**Calculated effective electron mass and band gap for crystals of space group C2**

For 7 crystals of space group C2, the table gives the effective electron mass and band gap as calculated with r2SCAN+rVV10 using VASP. Structural relaxation preceded these calculations and used r2SCAN.

| crystal | electron mass (mₑ) | band gap (eV) |
|---|---|---|
| Cd2Sn2AsP3 | 0.05 | 0.5 |
| Cd2Ge2AsP3 | 0.08 | 0.9 |
| ZnIn4CdSe8 | 0.14 | 1.4 |
| ZnGa4CdSe8 | 0.16 | 1.9 |
| ZnAl4CdSe8 | 0.21 | 2.7 |
| Rb2NaTi2AgO6 | 1.02 | 2.8 |
| Lu3Y3Ta2O14 | 1.21 | 3.9 |

The largest band gap is found for Lu3Y3Ta2O14 and the smallest for Cd2Sn2AsP3, with 3.9 eV and 0.5 eV. Every crystal holds the same place in the order by effective electron mass as in the order by band gap. The series ZnAl4CdSe8 2.7 eV, ZnGa4CdSe8 1.9 eV, ZnIn4CdSe8 1.4 eV changes a single element down its group, and the band gap decreases throughout.

The calculations do not establish that each of these crystals can be made, and some exist only on paper.